# Ionisation energy, minimum direct gap and electron affinity in a set of films that contain gallium

For 11 films that contain gallium, the table gives the ionisation energy, minimum direct gap and electron affinity. These values come from calculations with HSE06@PBE, carried out in GPAW. The geometry of each crystal comes from an earlier relaxation with PBE.

| crystal | crystal structure | film | ionisation energy (eV) | minimum direct gap (eV) | electron affinity (eV) |
|---|---|---|---|---|---|
| Al2GaSb3(010) | Imm2 | 13.2 Å | 5.00 | 1.58 | 3.913 |
| GaInAsP(100) | Pmn2_1 | 8.3 Å | 5.54 | 1.82 | 3.716 |
| GaAlAs2(100) | P-4m2 | 14.3 Å | 5.48 | 1.83 | 3.976 |
| Ga2InN3(100) | Cmc2_1 | 5.0 Å | 6.73 | 2.10 | 4.632 |
| AlGaInP3(11-20) | P3m1 | 8.0 Å | 5.91 | 2.34 | 3.817 |
| AlGaS3(001) | C2/m | 20.6 Å | 7.20 | 2.47 | 4.888 |
| Ga3AlN4(010) | Cm | 4.8 Å | 6.37 | 2.55 | 3.822 |
| AlGa2N3(010) | Imm2 | 19.1 Å | 6.78 | 3.33 | 3.488 |
| AlGaO3(100) | C2/m | 20.9 Å | 8.13 | 4.30 | 3.861 |
| LiGaS2(110) | I-42d | 4.0 Å | 7.14 | 4.32 | 3.042 |
| Al3GaO6(100) | – | 12 Å, Ga at the surface | 8.48 | 5.40 | 3.193 |

The highest ionisation energy in the table belongs to Al3GaO6(100), at 8.48 eV, and the lowest to Al2GaSb3(010), at 5.00 eV. The ionisation energy and the minimum direct gap tend to move together. A higher ionisation energy usually comes with a larger minimum direct gap, but not in every case. One exception is AlGaS3(001) compared with AlGa2N3(010). Although the ionisation energy of AlGaS3(001) is higher, at 7.20 eV against 6.78 eV, its minimum direct gap of 2.47 eV is smaller than the 3.33 eV of AlGa2N3(010).